Crystals that contain sulfur and their calculated effective electron mass and minimum direct gap

Calculations with MGGAC in VASP 6.6.1 provide the effective electron mass and minimum direct gap of the 8 crystals that contain sulfur compiled below. The crystal structures had been relaxed beforehand with r2SCAN.

```
crystal     structure  electron mass (mₑ)  minimum direct gap (eV)
ZnAg2SiS4      Pmn2_1                 0.3                     2.34
Zn3Te2S          P3m1                 0.2                     1.43
ZnAlAsS           R3m                 0.2                     2.49
Cd5Se4S           R3m                 0.2                     1.76
Al2Au2SeS3         C2                 0.5                     2.98
YCuS2           P-4m2                 0.4                     2.12
Al2Ag2SeS3         C2                 0.3                     2.84
Na2Al2SeS3         C2                 0.4                     4.88
```

Across the table, minimum direct gap and effective electron mass tend to increase together: crystals with a larger minimum direct gap mostly have a larger effective electron mass. Comparing ZnAlAsS with YCuS2 gives a counterexample. The minimum direct gap of ZnAlAsS (2.49 eV) exceeds that of YCuS2 (2.12 eV), while the effective electron mass of ZnAlAsS (0.2 mₑ) is smaller than that of YCuS2 (0.4 mₑ). Averaged over the 4 crystals that contain aluminium, the minimum direct gap is 3.30 eV. For the remaining crystals, the mean is 1.91 eV.